Calculations with PET-OMAD-S in UPET provided the basal-plane thermal expansion coefficient at 300 K and mean nearest-neighbour distance of the 7 crystals of space group R-3m collected in the following table.

```
crystal    basal-plane thermal expansion coefficient at 300 K (×10⁻⁶/K)  mean nearest-neighbour distance (Å)
YTlSe2                                                             8.45                               2.9504
NaInSe2                                                           18.74                               2.8240
Ni3Pb2Se2                                                         29.10                               2.4412
KTlO2                                                             12.93                               2.4175
HfTaC2                                                             6.52                               2.2441
ZrTiN2                                                             8.09                               2.1665
YCuO2                                                             −1.87                               1.9187
```

Of all the entries, YTlSe2 shows the largest mean nearest-neighbour distance (2.9504 Å), while YCuO2 shows the smallest mean nearest-neighbour distance (1.9187 Å). A larger basal-plane thermal expansion coefficient at 300 K is, for the most part, accompanied by a larger mean nearest-neighbour distance. One deviation concerns Ni3Pb2Se2 and YTlSe2. The basal-plane thermal expansion coefficient at 300 K is larger for Ni3Pb2Se2, at 29.10 ×10⁻⁶/K against 8.45 ×10⁻⁶/K, but the mean nearest-neighbour distance of Ni3Pb2Se2, 2.4412 Å, is smaller than that of YTlSe2, 2.9504 Å.